**Results for crystals that contain tungsten: density and Fermi velocity**

Below are calculated values for 8 crystals that contain tungsten. The table gives the density and Fermi velocity, computed with PBEsol in VASP. The mean atomic mass comes from the formula, not from the calculations.

```
crystal  structure  density (g/cm³)  mean Fermi velocity (×10⁵ m/s)  mean atomic mass (u)
MnWSi2        Amm2             9.50                           2.568                    74
TiAlPtW       P4mm            12.52                           3.491                   113
WMoSiB        P3m1            10.32                           3.627                    80
NbWSiC         R3m             9.82                           4.026                    79
Ta2W        I4/mmm            17.84                           5.375                   182
W3Mo          Cmmm            17.19                           7.361                   162
TaW3         Fm-3m            18.90                           7.772                   183
WN       rock salt            16.34                           8.432                    99
```

- The density ranges from 9.50 g/cm³ for MnWSi2 to 18.90 g/cm³ for TaW3.
- Crystals with a higher density mostly have a higher mean atomic mass as well.
- WN and TiAlPtW break the tendency. With 16.34 g/cm³, WN has a higher density than TiAlPtW, which has 12.52 g/cm³. Yet the mean atomic mass of WN, 99 u, is lower than that of TiAlPtW, 113 u.
- TiAlPtW is less dense than WN, although its atoms are heavier. They take up more room. The volume per atom is 15.05 Å³ for TiAlPtW and 10.05 Å³ for WN.
- The mean density is 9.88 g/cm³ for the 3 crystals that contain silicon, and 16.56 g/cm³ for the others.